Here we compare minimum direct gaps for 9 crystals of space group R3m. The values come from calculations with HSEsol, run in VASP 6.6.1. Each crystal structure was first relaxed with rev-vdW-DF2, then used in these calculations. The mean atomic mass is not a calculated result. It follows from the formula.

```
crystal     minimum direct gap (eV)  mean atomic mass (u)
GeS                           0.642                 52.34
GeSb2Te2S2                    0.387                 90.78
HgSnS2                        1.657                 95.86
GeBiSbSe4                     0.329                102.75
SrSnI2Br2                     2.917                103.32
ScSnSbTe4                     0.678                113.69
GeSb2Te4                      0.436                118.08
SnPbI2Br2                     2.732                123.25
SnBiSbTe4                     0.435                137.12
```

SrSnI2Br2 has the largest minimum direct gap in the table, at 2.917 eV. GeBiSbSe4 has the smallest minimum direct gap, at 0.329 eV. Knowing the minimum direct gap of a crystal here does not help predict its mean atomic mass. The 5 crystals that contain antimony have a mean minimum direct gap of 0.453 eV. The others average 1.987 eV.